We calculated the lattice parameter a and density of 8 crystals of the Cu3Au type with PBEsol+D3. The runs were done in GPAW. The table shows the results. The column for mean atomic mass follows directly from each formula.

| crystal | a (Å) | density (g/cm³) | mean atomic mass (u) |
|---|---|---|---|
| Pt3Sn | 3.966 | 18.75 | 176 |
| Au3Pd | 4.008 | 17.98 | 174 |
| MnPt3 | 3.840 | 18.78 | 160 |
| PtMo3 | 3.892 | 13.61 | 121 |
| Ni3Pt | 3.581 | 13.42 | 93 |
| Co3W | 3.527 | 13.65 | 90 |
| Cu3Pd | 3.624 | 10.37 | 74 |
| AlCo3 | 3.499 | 7.90 | 51 |

The lattice parameter a is largest for Au3Pd (4.008 Å) and smallest for AlCo3 (3.499 Å). Crystals with a larger lattice parameter a mostly have a higher mean atomic mass. Au3Pd is an exception. Its lattice parameter a is larger than that of Pt3Sn (4.008 Å against 3.966 Å). But its mean atomic mass is lower: 174 u against 176 u.